### Results for crystals of space group I4mm: mean nearest-neighbour distance, formation energy and minimum optical phonon frequency

The table below lists the mean nearest-neighbour distance, formation energy and minimum optical phonon frequency of 9 crystals of space group I4mm, calculated with PET-OMat-S in UPET. Unlike the other columns, the mean atomic mass was not calculated. It is fixed by the formula of each crystal.

```
crystal	mean nearest-neighbour distance (Å)	formation energy (eV/atom)	mean atomic mass (u)	min. optical phonon at Γ (cm⁻¹)
Y2Sc2AlN5	2.161	-1.590	36.47	-257.3
Ce2GaSb4As	3.160	-0.567	113.99	45.7
LaGa3Rh	2.631	-0.700	90.20	53.5
TiCu2AgW	2.708	0.223	93.33	84.6
Fe2NiRu2	2.560	0.125	74.50	104.2
AlRhRu	2.578	-0.404	76.99	124.6
ZrHfCrN3	2.143	-1.342	60.62	127.9
TaCrN2	2.074	-0.585	65.24	137.8
Ti2NbCN2	2.123	-1.253	38.11	172.6
```

The mean atomic mass and the mean nearest-neighbour distance broadly move together. A crystal with a higher mean atomic mass will usually have a larger mean nearest-neighbour distance, though not always. The trend does not hold everywhere. Compare TaCrN2 and Y2Sc2AlN5, with a mean atomic mass of 65.24 u and 36.47 u respectively. Although TaCrN2 has the higher mean atomic mass, its mean nearest-neighbour distance of 2.074 Å is smaller than the 2.161 Å found for Y2Sc2AlN5. Of the crystals in the table, Ce2GaSb4As has the largest mean nearest-neighbour distance (3.160 Å) and TaCrN2 the smallest mean nearest-neighbour distance (2.074 Å).

In the table of phonon frequencies, a negative value is the usual way of writing an imaginary frequency. An imaginary frequency means that the structure is not stable in this form.